### Results for crystals of space group P6_3/mmc that contain sulfur, formation energy, density and band gap

With r2SCAN in the unnamed code, the formation energy, density and band gap were calculated for 12 crystals of space group P6_3/mmc that contain sulfur. The results are listed in the table.

```
crystal	formation energy (eV/atom)	density (g/cm³)	band gap (eV)
SrNiS3	-1.03	4.0	0.00
Ti2CS	-1.47	4.7	0.00
BaNiS3	-1.14	4.5	0.00
BaPdS3	-1.12	4.8	0.32
GaInS3	-0.67	4.4	0.34
BaHfS3	-2.10	5.4	0.48
BaSnS3	-1.26	4.5	0.84
BaPtS3	-1.20	6.0	0.93
ScTlS2	-1.62	5.6	1.20
Hf2SN2	-2.00	9.8	1.21
NaLiS2	-1.00	2.0	1.66
AlAgS2	-0.88	4.2	2.12
```

A tendency is seen between density and formation energy. Where the density is higher, the formation energy is mostly lower. One exception is BaPdS3 compared with BaSnS3: BaPdS3 has the higher density of the two (4.8 g/cm³ against 4.5 g/cm³), yet its formation energy is higher (−1.12 eV/atom against −1.26 eV/atom).

Down one group, with all else kept, the density rises step by step: BaNiS3 4.5 g/cm³, BaPdS3 4.8 g/cm³, BaPtS3 6.0 g/cm³. At the top of the range in density stands Hf2SN2, with 9.8 g/cm³. At the bottom stands NaLiS2, with 2.0 g/cm³.